Here we look at 11 crystals that contain iron. Their mean nearest-neighbour distance and net spin moment per atom were calculated in GPAW with PBEsol, and the table below shows the results.

```
crystal	mean nearest-neighbour distance (Å)	net moment per atom (μB)
ZrFe6SiGe5 (P-6m2)	2.46	0.6
Ga2Fe4Co (R-3m)	2.41	1.2
AlFe3 (Fm-3m)	2.46	1.5
FeNi (WC type)	2.48	1.5
Fe6Si3SnPb2 (P3m1)	2.42	0.6
AlFe2Ir (P4/mmm)	2.56	1.0
Fe3Sb (Cu3Au type)	2.66	1.8
ZrFe6Si6 (P6/mmm)	2.40	0.6
TiFe2PbO6 (R3)	1.99	0.0
InFeCo2 (Heusler)	2.55	1.3
CrFeCoAg (F-43m)	2.58	1.8
```

If you plot the mean nearest-neighbour distance against the net spin moment per atom, most points follow a rising trend, so a larger net spin moment per atom usually means a larger mean nearest-neighbour distance. Not every pair follows the trend. Compare AlFe3 and AlFe2Ir: the net spin moment per atom is 1.5 μB for AlFe3 and 1.0 μB for AlFe2Ir, while the mean nearest-neighbour distance is 2.46 Å and 2.56 Å, so here the mean nearest-neighbour distance is smaller for the crystal whose net spin moment per atom is larger. The mean nearest-neighbour distance is largest for Fe3Sb, at 2.66 Å, and smallest for TiFe2PbO6, at 1.99 Å. The calculations cannot tell us whether each of these crystals can be made, and a few of them exist only on paper.